Crystals of space group Fm-3m and their elastic constant C12 and Young's modulus

MACE 0.3.16 calculations with MACE-MPA-0 supplied the elastic constant C12 and Young's modulus of the 12 crystals of space group Fm-3m tabulated below. Some of these crystals exist only on paper, and calculations like these do not tell whether all of them can be made.

```
crystal    C12 (GPa)  Young's modulus (GPa)
NaScTa2O6      93.70                 167.39
NaLi3           9.62                  11.73
SrCaHf2O6      80.24                 238.13
AcLa7          16.25                  39.93
Co8CN         105.35                 270.39
Ba2ZrSnO6      81.24                 209.23
Cs2PtI6         7.01                   9.66
PaBa2YO6       71.29                 153.33
Sr2MgBiO6      60.03                 129.84
Cs2TeI6         6.02                   9.14
Li6HgCl8       24.20                  44.18
Cs2SnI6         7.67                   8.88
```

Crystals with a higher elastic constant C12 tend to have a higher Young's modulus as well. NaScTa2O6 runs against this tendency: its elastic constant C12 of 93.70 GPa is higher than that of SrCaHf2O6 (80.24 GPa), yet its Young's modulus, 167.39 GPa, is lower than the 238.13 GPa of SrCaHf2O6. A mean elastic constant C12 of 6.90 GPa holds for the 3 crystals that contain iodine. For the remaining crystals it is 60.21 GPa. The elastic constant C12 ranges from 6.02 GPa for Cs2TeI6 to 105.35 GPa for Co8CN.